**Results for films that contain scandium: ionisation energy and minimum direct gap**

For 16 films that contain scandium, the table gives the ionisation energy and minimum direct gap. The values come from calculations with LDA, carried out in SIESTA. The calculations start from structures relaxed with another method, PBEsol.

| crystal | crystal structure | film | ionisation energy (eV) | minimum direct gap (eV) |
|---|---|---|---|---|
| ScGaO3(11-20) | R3c | 5.2 Å | 6.8 | 2.885 |
| ScZnGaO4(11-20) | R3m | 6.5 Å | 6.4 | 2.831 |
| ScInO3(100) | C2/m | 5.7 Å | 6.2 | 1.936 |
| Sr2ScVO6(100) | I4/m | 8.3 Å | 6.1 | 1.643 |
| YScO3(100) | C2/m | 5.8 Å | 5.9 | 3.855 |
| Li2ScBiS4(010) | C2/m | 9.4 Å | 5.1 | 1.251 |
| ScGa2InN4(11-20) | P3m1 | 8.4 Å | 5.1 | 1.398 |
| ScGaN2(11-20) | R3m | 5.0 Å | 4.4 | 1.351 |
| Sc2AlInN4(11-20) | R-3m | 6.3 Å | 4.3 | 0.704 |
| ScInN2(110) | P4/mmm | 9.1 Å | 4.1 | 0.584 |
| YScInN3(010) | Imm2 | 7.0 Å | 4.0 | 1.312 |
| YSc2InN4(100) | I-4m2 | 6.9 Å | 3.8 | 0.840 |
| Sc3In2N5(100) | C2/m | 9.3 Å | 3.8 | 0.256 |
| Y2ScAlN4(11-20) | R3m | 4.9 Å | 3.2 | 0.299 |
| YSc2N3(010) | Immm | 4.6 Å | 3.1 | 0.365 |
| YScN2(010) | C2/m | 8.3 Å | 2.8 | 0.244 |

The ionisation energy and the minimum direct gap mostly rise together in this table. The tendency does not hold for ScZnGaO4(11-20) and YScO3(100). Although the ionisation energy is higher for ScZnGaO4(11-20), at 6.4 eV compared with 5.9 eV, its minimum direct gap of 2.831 eV is smaller than the 3.855 eV of YScO3(100). A further exception appears when Sc2AlInN4(11-20) is compared with YScInN3(010). Here Sc2AlInN4(11-20) shows the higher ionisation energy (4.3 eV against 4.0 eV). Yet its minimum direct gap of 0.704 eV is smaller than the 1.312 eV found for YScInN3(010). Of all crystals in the table, ScGaO3(11-20) has the highest ionisation energy, at 6.8 eV. The lowest ionisation energy belongs to YScN2(010), at 2.8 eV.